### Data set of crystals of space group C2: volume per atom and formation energy

For 13 crystals of space group C2 we calculated the volume per atom and formation energy with PBEsol, using VASP, and collected the results in the table below.

| crystal | volume per atom (Å³) | formation energy (eV/atom) |
|---|---|---|
| Ti2VCN2 | 9.20 | -1.433 |
| Cu5Sn | 12.99 | 0.010 |
| Cd2AsP3 | 22.39 | -0.077 |
| LiAg3Pt2H4 | 11.06 | -0.063 |
| Sb4Te3Se3 | 29.18 | -0.083 |
| VCrP8 | 14.88 | -0.407 |
| Pd5Pt3W4 | 14.74 | -0.234 |
| TiGe4SnO12 | 13.24 | -1.938 |
| Ta4Ru3Os | 15.68 | -0.198 |
| ZrTi3Mo4Si8 | 14.97 | -0.418 |
| Cu4AuSn | 13.99 | -0.026 |
| Li2TaNbO6 | 11.91 | -2.679 |
| In2Ag2Te3S | 30.42 | -0.260 |

The largest volume per atom here is that of In2Ag2Te3S, 30.42 Å³, and the smallest is that of Ti2VCN2, 9.20 Å³. Within this set, there is no clear link between formation energy and volume per atom.